For each of 15 nitrogen interstitials, the file records the defect formation energy and maximum shift of a host atom as calculated with SevenNet-0 using SevenNet 0.13.0.

| crystal | crystal structure | defect | defect formation energy (eV) | max. shift of a host atom (Å) |
|---|---|---|---|---|
| Al2PN | R3m | N interstitial, −1.5% biaxial strain in the (0001) plane, cell of 29 atoms | 0.17 | 0.856 |
| Zr3HfTi2N6 | Cm | N interstitial, cell of 37 atoms | 1.69 | 0.650 |
| LiBC5 | Amm2 | N interstitial, cell of 29 atoms | 1.71 | 0.506 |
| CoNiSi4 | Pmmn | N interstitial, cell of 25 atoms | 1.02 | 0.389 |
| HfN | rock salt | N interstitial, cell of 33 atoms | 1.52 | 0.381 |
| Zr3HfCN3 | Amm2 | N interstitial, cell of 33 atoms | 1.19 | 0.368 |
| Ge3N4 | P31c | N interstitial, cell of 29 atoms | 3.19 | 0.262 |
| FePt3 | P4/mmm | N interstitial, cell of 33 atoms | 2.14 | 0.166 |
| Nb3Sn | Pm-3n | N interstitial, cell of 33 atoms | -0.88 | 0.155 |
| Al2Rh | P4/mmm | N interstitial, cell of 25 atoms | -0.30 | 0.154 |
| Al8CoCuRu2 | P4/mmm | N interstitial, cell of 25 atoms | -0.43 | 0.151 |
| VAl3 | I4/mmm | N interstitial, cell of 37 atoms | -0.83 | 0.125 |
| Cu | fcc | N interstitial, cell of 28 atoms | 2.33 | 0.107 |
| Pd | fcc | N interstitial, cell of 28 atoms | 1.41 | 0.091 |
| Ti2N | P4_2/mnm | N interstitial, cell of 25 atoms | 2.37 | 0.078 |

Across these entries, maximum shift of a host atom does not follow defect formation energy in any obvious way. At 3.19 eV, the defect formation energy of the N interstitial in Ge3N4 is the highest in the table, whereas that of the N interstitial in Nb3Sn, at -0.88 eV, is the lowest. The mean defect formation energy is -0.35 eV for the 4 crystals that contain aluminium and 1.61 eV for those that do not.

Defect energies are given for neutral defects, with atoms exchanged with the pure elements.